**Table of gap between filled and empty levels, change in volume per atom, substitution energy and distance to the site's neighbours for point defects in crystals that contain germanium**

I calculated the gap between filled and empty levels, change in volume per atom, substitution energy and distance to the site's neighbours of 11 point defects in crystals that contain germanium with HSE06, using the unnamed plane-wave code, and collected the results in the following table.

| crystal | crystal structure | defect | gap between filled and empty levels (eV) | change in volume (%) | substitution energy (eV) | mean distance to neighbours (Å) |
|---|---|---|---|---|---|---|
| Cu2GeSe2S | Cmc2_1 | N-doped, cell of 36 atoms | 0.0 | -3.047 | 2.1 | 1.9562 |
| Ge3N4 | P6_3/m | Pt-doped, cell of 28 atoms | 1.6 | -0.232 | 5.4 | 2.0001 |
| Sc2Ge2O7 | C2/m | Bi-doped, cell of 33 atoms | 1.7 | 2.344 | 4.7 | 2.0641 |
| Ge | P6_3/mmc | Fe-doped, cell of 48 atoms | 0.8 | -0.794 | 3.2 | 2.3201 |
| Cu2GeTeS2 | Imm2 | As-doped, cell of 30 atoms | 0.0 | 0.704 | 1.7 | 2.3766 |
| Ag2GeS3 | Cmc2_1 | Sn-doped, cell of 36 atoms | 1.6 | 1.577 | 0.0 | 2.4127 |
| Ag2HgGeTe3S | Cm | As-doped, cell of 32 atoms | 0.0 | -0.501 | 1.3 | 2.5119 |
| CdGeAs2 | I-42d | Ag-doped, cell of 40 atoms | 0.0 | -0.504 | 1.3 | 2.5776 |
| SiGe9 | I-4 | Sn-doped, cell of 40 atoms | 0.8 | 1.545 | 0.3 | 2.5935 |
| CdCu2GeS4 | Pmn2_1 | Br-doped, cell of 32 atoms | 0.7 | 2.401 | 1.2 | 2.6582 |
| CdGeP2 | I-42d | Br-doped, cell of 32 atoms | 0.9 | 2.316 | 1.0 | 2.8148 |

Of all the crystals in the table, Pt-doped Ge3N4 had the highest substitution energy (5.4 eV), and Sn-doped Ag2GeS3 had the lowest substitution energy (0.0 eV). I found that a larger distance to the site's neighbours usually went together with a lower substitution energy. This did not hold for Br-doped CdCu2GeS4 and Sn-doped Ag2GeS3. The distance to the site's neighbours of Br-doped CdCu2GeS4 was larger, 2.6582 Å against 2.4127 Å, yet its substitution energy was higher, 1.2 eV against 0.0 eV. A second departure from the tendency appeared for Bi-doped Sc2Ge2O7 against N-doped Cu2GeSe2S. The larger distance to the site's neighbours belonged to Bi-doped Sc2Ge2O7 (2.0641 Å, compared with 1.9562 Å for N-doped Cu2GeSe2S), but the substitution energy we calculated for Bi-doped Sc2Ge2O7 (4.7 eV) is higher than that for N-doped Cu2GeSe2S (2.1 eV).